# Volume per atom and band gap for a set of crystals that contain sodium

The table below lists the volume per atom and band gap of 10 crystals that contain sodium. All values were calculated with PBE+D3(BJ) in VASP.

```
crystal,structure,volume per atom (Å³),band gap (eV)
Na2S,antifluorite,22.2,2.65
NaAlSi,P4/nmm,19.9,0.00
NaGaS2,P-6m2,23.9,0.00
Na3HI2,P4/mmm,30.8,3.72
Na2Ga2Se3S,P3m1,25.3,0.00
NaI3,I4/mmm,37.4,0.00
NaBiS2,P4/mmm,22.3,0.00
NaBiAsBr,R3m,27.7,0.84
NaH,rock salt,13.1,3.88
NaGaTeSe,P3m1,29.1,0.00
```

At 37.4 Å³, NaI3 tops the table in volume per atom, while NaH sits at the bottom with 13.1 Å³. In this table the volume per atom and the band gap show no clear relation to each other. A similar volume per atom does not guarantee a similar band gap. Compare Na2S (22.2 Å³, 2.65 eV) with NaBiS2 (22.3 Å³, 0.00 eV).

With PBE+D3(BJ), calculated band gaps usually come out too small compared with measurement. Keep in mind that such calculations say nothing about whether each of these crystals can actually be made. Some are known only from calculations.